## Lattice parameter a, minimum optical phonon frequency and maximum zone-centre phonon frequency without LO shift in crystals with the antifluorite structure from calculations

I calculated the lattice parameter a, minimum optical phonon frequency and maximum zone-centre phonon frequency without LO shift of 9 crystals with the antifluorite structure with MACE-MPA-0. The program used was MACE. The results are collected in the table. Unlike the other values, the mean atomic mass is not a result of the calculations. It is taken from the formula.

| crystal | mean atomic mass (u) | a (Å) | min. optical phonon at Γ (cm⁻¹) | max. phonon at Γ, no LO shift (cm⁻¹) |
|---|---|---|---|---|
| Rb2S | 67.67 | 7.82 | 76.18 | 130.7 |
| Ir2P | 138.47 | 5.55 | 183.86 | 299.3 |
| Ti2Co | 51.56 | 5.75 | 200.79 | 243.4 |
| Al2Ni | 37.55 | 5.67 | 242.57 | 302.1 |
| Rh2P | 78.93 | 5.52 | 252.79 | 320.5 |
| Li2Se | 30.95 | 6.05 | 274.34 | 340.4 |
| Co2P | 49.61 | 5.15 | 281.49 | 393.2 |
| Be2Ge | 30.22 | 5.34 | 288.55 | 404.7 |
| Be2C | 10.01 | 4.27 | 567.94 | 598.6 |

Rb2S has a lattice parameter a of 7.82 Å. This is the largest lattice parameter a in the table. Be2C has the smallest lattice parameter a, at 4.27 Å. In most cases, a higher maximum zone-centre phonon frequency without LO shift goes with a smaller lattice parameter a. One exception can be seen when Li2Se is compared with Ir2P. Li2Se has the higher maximum zone-centre phonon frequency without LO shift, 340.4 cm⁻¹ against 299.3 cm⁻¹. But its lattice parameter a is larger, 6.05 Å against 5.55 Å.